## Crystals that contain yttrium and their basal-plane Drude plasma energy and Fermi velocity

The basal-plane Drude plasma energy and Fermi velocity shown here for 11 crystals that contain yttrium were obtained by calculation, with r2SCAN as the method and the unnamed code as the program. The column for mean atomic mass is determined by the formula alone, not by the calculations.

```
crystal  structure  mean atomic mass (u)  basal-plane Drude plasma energy (eV)  mean Fermi velocity (×10⁵ m/s)
YC2         I4/mmm                 37.64                                   6.4                           9.644
YHfN2         R-3m                 73.85                                   6.2                           9.099
YSi2        I4/mmm                 48.36                                   5.4                           8.415
YZrN2         R-3m                 52.04                                   6.1                           8.392
YSi2        P6/mmm                 48.36                                   7.8                           7.261
YAu2        I4/mmm                160.95                                   4.8                           6.879
YGa2        P6/mmm                 76.12                                   5.0                           6.856
YB2         P6/mmm                 36.84                                   5.4                           6.475
YB2         I4/mmm                 36.84                                   4.5                           5.354
Y2Si          R-3m                 68.63                                   2.6                           2.749
Y2B           R-3m                 62.87                                   2.9                           1.800
```

The highest basal-plane Drude plasma energy in the table belongs to YSi2 (P6/mmm), at 7.8 eV, and the lowest to Y2Si, at 2.6 eV. There is a tendency here: where the basal-plane Drude plasma energy is higher, the Fermi velocity is mostly higher as well. YSi2 (P6/mmm) does not fit this tendency: its basal-plane Drude plasma energy is higher than that of YHfN2 (7.8 eV against 6.2 eV), yet its Fermi velocity is lower (7.261 ×10⁵ m/s against 9.099 ×10⁵ m/s).